We calculated the density of states near the Fermi level and Fermi velocity of 7 crystals of two elements with vdW-DF-cx in SIESTA and give the results in the table. These values rest on structures relaxed earlier with PBEsol. Unlike the other columns, the mean atomic mass comes from the formula, not from the calculations.

| crystal | DOS within 0.2 eV of the Fermi level (states/eV per atom) | mean Fermi velocity (×10⁵ m/s) | mean atomic mass (u) |
|---|---|---|---|
| CoRh (CsCl type) | 1.74 | 2.8 | 80.92 |
| CuRu3 (Cu3Au type) | 1.57 | 3.0 | 91.69 |
| AgPt (P3m1) | 0.68 | 5.1 | 151.48 |
| Ti2Pd (I4/mmm) | 0.62 | 4.2 | 67.38 |
| InGe (NiAs type) | 0.47 | 10.0 | 93.72 |
| MoN (NiAs type) | 0.47 | 7.0 | 54.98 |
| SiGe (I-4m2) | 0.36 | 13.3 | 50.36 |

As a tendency, the crystals with the higher densities of states near the Fermi level are those with the lower Fermi velocities, with some exceptions. One case against the tendency: AgPt has a density of states near the Fermi level of 0.68 states/eV per atom and Ti2Pd one of 0.62 states/eV per atom, but the Fermi velocity of AgPt (5.1 ×10⁵ m/s) is higher than that of Ti2Pd (4.2 ×10⁵ m/s).